Table of distance to the site's neighbours and substitution energy for carbon-doped crystals

This update covers 12 carbon-doped crystals, with the distance to the site's neighbours and substitution energy of each calculated with PBEsol in VASP 6.6.1.

| crystal | crystal structure | defect | mean distance to neighbours (Å) | substitution energy (eV) |
|---|---|---|---|---|
| MgSiN2 | P3m1 | C-doped, cell of 36 atoms | 1.89 | 2.674 |
| ScRh3B | Pm-3m | C-doped, cell of 35 atoms | 2.01 | 0.867 |
| Si3Ge3N8 | Pm | C-doped, cell of 28 atoms | 1.86 | 3.639 |
| ZrHf2N2 | R3m | C-doped, cell of 35 atoms | 2.26 | 1.894 |
| Ga6PN5 | P3m1 | C-doped, cell of 36 atoms | 1.95 | 1.841 |
| Hf3AlN | Cmcm | C-doped, cell of 30 atoms | 2.24 | 2.047 |
| YSc4GaN6 | P2/m | C-doped, cell of 24 atoms | 2.27 | 4.009 |
| ScAl2GaAs4 | I4/mmm | C-doped, cell of 32 atoms | 2.19 | 1.662 |
| Mg2SiGeN4 | P2_1 | C-doped, cell of 32 atoms | 2.03 | 4.054 |
| Ti8N5 | P-4m2 | C-doped, cell of 26 atoms | 2.10 | 2.208 |
| Al2GaN3 | I4/mmm | C-doped, cell of 30 atoms | 2.06 | 3.881 |
| TaN | P-62m | C-doped, cell of 36 atoms | 2.13 | 1.603 |

C-doped Mg2SiGeN4 comes out on top for substitution energy with 4.054 eV, while C-doped ScRh3B sits at the bottom with 0.867 eV. Across these crystals, the substitution energy does not follow the distance to the site's neighbours in any obvious direction. The defect energies are for neutral defects, with atoms exchanged with the pure elements.